**Table of distance to the site's neighbours and change in volume per atom for point defects in crystals that contain selenium**

Below are calculated values of the distance to the site's neighbours and change in volume per atom for 11 point defects in crystals that contain selenium. The method is PBE+D3(BJ), and the program is the unnamed code.

| crystal | crystal structure | defect | mean distance to neighbours (Å) | change in volume (%) |
|---|---|---|---|---|
| TiSn3Se4S4 | P3m1 | Sc-doped, cell of 48 atoms | 2.63 | -1.1 |
| PtSeS | C2/m | 8.33% Sb | 2.63 | 3.0 |
| Mo4SeS7 | P3m1 | Fe-doped, cell of 48 atoms | 2.38 | -0.3 |
| HfSe2 | CdI2 type | 25% P | 2.57 | -6.2 |
| TaNb3Se4S4 | P3m1 | In-doped, cell of 36 atoms | 2.75 | 1.7 |
| ZrHfTe2Se2 | P3m1 | 25% Bi | 3.15 | -0.7 |
| Ga8Te2Se3S3 | P3m1 | Ge-doped, cell of 48 atoms | 2.63 | 0.2 |
| HfSeS | Cm | 11.1% Sb | 2.88 | 0.0 |
| BiSbTe2Se | R3m | 25% As | 2.98 | -1.8 |
| NbSnSeS3 | P3m1 | 16.7% Cl | 2.62 | 1.7 |
| BiSb3Te5Se | R3m | Br-doped, cell of 40 atoms | 3.06 | 0.9 |

No clear link between the distance to the site's neighbours and the change in volume per atom can be seen here. The 3 crystals that contain hafnium have a mean change in volume per atom of -2.3 %. For the others, the mean is 0.5 %. The change in volume per atom is largest for PtSeS with 8.33% Sb, with 3.0 %. It is smallest for HfSe2 with 25% P, with -6.2 %.